# Calculated change in volume per atom and distance to the site's neighbours, point defects in crystals that contain boron

This entry records the change in volume per atom and distance to the site's neighbours of 7 point defects in crystals that contain boron. The values came from PBEsol calculations run in SIESTA.

| crystal | crystal structure | defect | change in volume (%) | mean distance to neighbours (Å) |
|---|---|---|---|---|
| Ru2B3 | P6_3/mmc | 16.7% Ga | 10.123 | 2.2280 |
| Ba2Zr6BCl17 | I4/m | Se-doped, cell of 26 atoms | 1.127 | 2.5805 |
| AlBPN | Pmm2 | 25% C | 1.486 | 1.6619 |
| Al2B3PN4 | Imm2 | 6.67% Si | 1.494 | 1.8050 |
| LaRh3B | Pm-3m | 25% O | 0.643 | 2.1547 |
| BN | wurtzite | S-doped, cell of 36 atoms | 4.212 | 1.8064 |
| CaB6 | Pm-3m | 4.17% C | -1.810 | 1.6699 |

Across these crystals, the distance to the site's neighbours showed no clear dependence on the change in volume per atom. At the top of the range for change in volume per atom stood Ru2B3 with 16.7% Ga with 10.123 %, and at the bottom stood CaB6 with 4.17% C with -1.810 %.